For 14 crystals of four elements, the shear modulus and bulk modulus were calculated with PET-OMAD-S, using UPET, and are collected in the table below. Of the listed quantities, the mean atomic mass is the one that does not depend on the calculations, since the formula determines it.

```
crystal,mean atomic mass (u),shear modulus (GPa),bulk modulus (GPa)
ZrSi2GeO8 (Pm),29.0,144.5,245.85
ZrTiTa2W2 (Pmna),144.8,62.7,184.23
Hf2TiWSi8 (C222),67.8,108.0,152.60
ZrTiTaSi6 (P2),54.3,98.6,145.11
Hf4SiGe3S4 (I-42m),90.7,76.4,131.97
Li4Cu3AgS4 (I-42m),37.9,30.6,69.58
AlGa2In2As5 (Imm2),77.1,29.6,59.68
InCdAsS (R3m),83.6,21.1,55.75
Ga2InBiAs2 (P3m1),102.2,23.7,50.13
CdPbTeSe (R3m),131.5,21.2,49.99
CaLiAlAg (F-43m),45.5,11.3,45.63
NbAg3Te2S2 (Cmm2),92.0,12.9,26.43
NaCa6LiN2 (P-6m2),29.8,7.2,22.45
CsPbICl2 (P4/mmm),107.6,6.6,20.41
```

With 245.85 GPa, the bulk modulus of ZrSi2GeO8 is the highest in the table. The bulk modulus of CsPbICl2, 20.41 GPa, is the lowest. The shear modulus mostly follows the bulk modulus: crystals with a higher bulk modulus generally show a higher shear modulus. An exception can be seen in ZrTiTa2W2 and ZrTiTaSi6. With a bulk modulus of 184.23 GPa against 145.11 GPa, ZrTiTa2W2 has the higher bulk modulus, and still its shear modulus is lower: 62.7 GPa against 98.6 GPa for ZrTiTaSi6. If we take only the 3 crystals that contain zirconium, the mean bulk modulus is 191.73 GPa. The crystals outside this group give a mean of 62.24 GPa.